For 6 crystals that contain molybdenum, the maximum zone-centre phonon frequency without LO shift, volume per atom and minimum direct gap were calculated with HSE06 using the unnamed code, and the results are collected in the table below.

| crystal | structure | max. phonon at Γ, no LO shift (cm⁻¹) | volume per atom (Å³) | minimum direct gap (eV) |
|---|---|---|---|---|
| CaMoO4 | I4_1/a | 926.83 | 13.112 | 5.07 |
| MgMoO4 | I4_1/a | 908.86 | 10.983 | 3.96 |
| SrMoTeO6 | P312 | 727.36 | 14.784 | 2.03 |
| WMoS6 | P4/n | 587.54 | 26.736 | 1.89 |
| WMoO6 | P4/n | 1089.94 | 13.770 | 1.67 |
| WMoSe6 | P4/n | 405.21 | 31.123 | 1.32 |

As a rule, though not without exceptions, the crystals with a larger volume per atom are those with a smaller minimum direct gap. An exception is CaMoO4 compared with MgMoO4: although the volume per atom of CaMoO4 is larger (13.112 Å³ against 10.983 Å³), its minimum direct gap is larger (5.07 eV against 3.96 eV). If the table is divided according to whether the crystals contain tungsten, the 3 that do have a mean minimum direct gap of 1.63 eV and the rest 3.69 eV. At 5.07 eV, the minimum direct gap of CaMoO4 exceeds that of every other entry, and at 1.32 eV, the minimum direct gap of WMoSe6 is below all the rest.